# Calculated Young's modulus and volume per atom of crystals that contain bismuth

Listed below are Young's modulus and volume per atom for 12 crystals that contain bismuth. None of the values is measured, since all come from SevenNet-0+D3(BJ) calculations in SevenNet 0.13.0.

| crystal | structure | Young's modulus (GPa) | volume per atom (Å³) |
|---|---|---|---|
| ScAl2BiO6 | P2_1/c | 147.2 | 12.0 |
| GaInBi2O6 | P-6m2 | 102.5 | 14.5 |
| La3GdPt4Bi4 | P-43m | 72.1 | 26.6 |
| LaBiI2O2 | P4mm | 44.9 | 25.2 |
| Al4BiSb3 | P-4m2 | 44.6 | 29.9 |
| Bi4Sb4Te5SeS6 | Pm | 34.0 | 27.5 |
| BiSb3Te3Se3 | R3m | 32.7 | 29.3 |
| In2BiSb | P-4m2 | 28.8 | 36.7 |
| Bi2Te3 | R3m | 27.1 | 33.8 |
| In2BiSbTe6 | R3m | 25.6 | 31.2 |
| BiBr3 | C2/m | 14.7 | 34.7 |
| BiSbBr6 | C2 | 12.2 | 33.7 |

At 147.2 GPa, the Young's modulus of ScAl2BiO6 is the highest in the set. At 12.2 GPa, that of BiSbBr6 is the lowest. Where the Young's modulus is higher, the volume per atom is usually smaller.

In2BiSb runs against this tendency when compared with BiSbBr6. Its Young's modulus is higher, with 28.8 GPa as opposed to 12.2 GPa. Its volume per atom, however, is larger, with 36.7 Å³ as opposed to 33.7 Å³. The mean Young's modulus is 98.2 GPa over the 3 crystals that contain oxygen. Over all other crystals it is 32.4 GPa.